# Table of density, net spin moment per atom and mean nearest-neighbour distance for crystals of space group Pmn2_1

Below are PBEsol values of density, net spin moment per atom and mean nearest-neighbour distance for 9 crystals of space group Pmn2_1, all calculated with VASP.

\begin{tabular}{lrrr}
\hline
crystal & density (g/cm³) & net moment per atom (μB) & mean nearest-neighbour distance (Å) \\
\hline
Co2NiCuPt2 & 14.211 & 0.83 & 2.54 \\
Fe3NiAs2 & 8.748 & 0.67 & 2.28 \\
VCoAs2 & 7.635 & 0.42 & 2.39 \\
HfNb2MnP2 & 9.019 & 0.31 & 2.48 \\
TiNb2MnP2 & 7.045 & 0.29 & 2.43 \\
MnFeP2 & 6.497 & 0.22 & 2.22 \\
VNiSiGe & 6.909 & 0.22 & 2.41 \\
LaTi2AlO6 & 5.394 & 0.20 & 1.92 \\
CoRuSiGe & 8.286 & 0.11 & 2.36 \\
\hline
\end{tabular}

- The net spin moment per atom is largest for Co2NiCuPt2, at 0.83 μB, and smallest for CoRuSiGe, at 0.11 μB.
- Across the table, a larger net spin moment per atom and a higher density generally occur together.
- MnFeP2 runs against this trend: its net spin moment per atom is larger than that of CoRuSiGe (0.22 μB against 0.11 μB), yet its density is lower (6.497 g/cm³ against 8.286 g/cm³).
- The 3 crystals that contain nickel have a mean net spin moment per atom of 0.57 μB, the others one of 0.26 μB.